The following 13 crystals of three elements are listed with their band gap and volume per atom, as calculated with PBEsol in the program Quantum ESPRESSO 7.5.

| crystal | structure | band gap (eV) | volume per atom (Å³) |
|---|---|---|---|
| VW7N8 | P3m1 | 0.00 | 9.8 |
| Ni3PtGe4 | P4/mmm | 0.00 | 13.3 |
| FeCoPd | Pmm2 | 0.00 | 12.3 |
| Ga3SbN2 | R3 | 0.00 | 17.5 |
| TiIrSi | Pnma | 0.00 | 14.3 |
| YMnO3 | Pnma | 0.00 | 11.0 |
| Zr4TiN5 | R-3m | 0.00 | 11.3 |
| Zn3PbS4 | Pm-3m | 0.00 | 18.3 |
| Al4As3N | Amm2 | 0.00 | 19.1 |
| Li9BiSb2 | Immm | 0.58 | 17.5 |
| ZrSn3C4 | P-43m | 1.67 | 16.0 |
| Si2CN4 | Aea2 | 4.27 | 13.4 |
| TiSi3O8 | C2 | 4.41 | 17.3 |

No consistent pattern links the band gap to the volume per atom in these data. Of the crystals in the table, Al4As3N has the largest volume per atom at 19.1 Å³, and VW7N8 has the smallest, at 9.8 Å³.

Band gaps calculated with PBEsol are usually smaller than measured ones.